Calculated values of mean nearest-neighbour distance and net spin moment per atom for crystals that contain tin

This table holds calculated values, not measured ones: the mean nearest-neighbour distance and net spin moment per atom of 8 crystals that contain tin, obtained with HISS in the unnamed code.

| crystal | mean nearest-neighbour distance (Å) | net moment per atom (μB) |
|---|---|---|
| CoNiPd4Sn2 (Pmmm) | 2.7299 | 0.24 |
| MnRu5Sn6 (C2/m) | 2.6770 | 0.64 |
| FeRu5Sn6 (C2/m) | 2.6590 | 0.58 |
| CoRu5Sn6 (C2/m) | 2.6580 | 0.45 |
| VSnO2 (R-3m) | 2.0998 | 0.50 |
| HfVSn2O8 (Immm) | 1.9760 | 0.08 |
| VSnO4 (Cmmm) | 1.9262 | 0.17 |
| VSnO4 (Pmn2_1) | 1.9133 | 0.17 |

As a tendency, the mean nearest-neighbour distance and the net spin moment per atom rise together in this table. Compare CoNiPd4Sn2 with FeRu5Sn6. Although CoNiPd4Sn2 has the larger mean nearest-neighbour distance, 2.7299 Å against 2.6590 Å, its net spin moment per atom of 0.24 μB is smaller than that of FeRu5Sn6, 0.58 μB. If I take the 3 crystals that contain ruthenium, their net spin moments per atom average 0.56 μB. For the rest of the table the average is 0.23 μB. I find the largest net spin moment per atom for MnRu5Sn6, 0.64 μB, and the smallest for HfVSn2O8, 0.08 μB.